This table covers 6 crystals with the cubic Laves structure. Their density of states near the Fermi level and mean nearest-neighbour distance were obtained from calculations with SCAN in GPAW.

```json
[
  {"crystal": "LuAl2", "DOS within 0.2 eV of the Fermi level (states/eV per atom)": 0.5, "mean nearest-neighbour distance (Å)": 2.872},
  {"crystal": "YAl2", "DOS within 0.2 eV of the Fermi level (states/eV per atom)": 0.5, "mean nearest-neighbour distance (Å)": 2.936},
  {"crystal": "CaGa2", "DOS within 0.2 eV of the Fermi level (states/eV per atom)": 0.4, "mean nearest-neighbour distance (Å)": 2.944},
  {"crystal": "ZrZn2", "DOS within 0.2 eV of the Fermi level (states/eV per atom)": 1.2, "mean nearest-neighbour distance (Å)": 2.730},
  {"crystal": "CaIn2", "DOS within 0.2 eV of the Fermi level (states/eV per atom)": 0.5, "mean nearest-neighbour distance (Å)": 3.208},
  {"crystal": "ScAl2", "DOS within 0.2 eV of the Fermi level (states/eV per atom)": 0.6, "mean nearest-neighbour distance (Å)": 2.828}
]
```

Among the crystals listed, ZrZn2 has the highest density of states near the Fermi level, at 1.2 states/eV per atom, and CaGa2 the lowest density of states near the Fermi level, at 0.4 states/eV per atom. On the whole, the mean nearest-neighbour distance falls as the density of states near the Fermi level rises, though the trend admits exceptions. One departure from the trend concerns CaIn2 and CaGa2. The density of states near the Fermi level is 0.5 states/eV per atom for CaIn2 and 0.4 states/eV per atom for CaGa2, while the mean nearest-neighbour distance is 3.208 Å and 2.944 Å respectively, so the mean nearest-neighbour distance of CaIn2 is larger.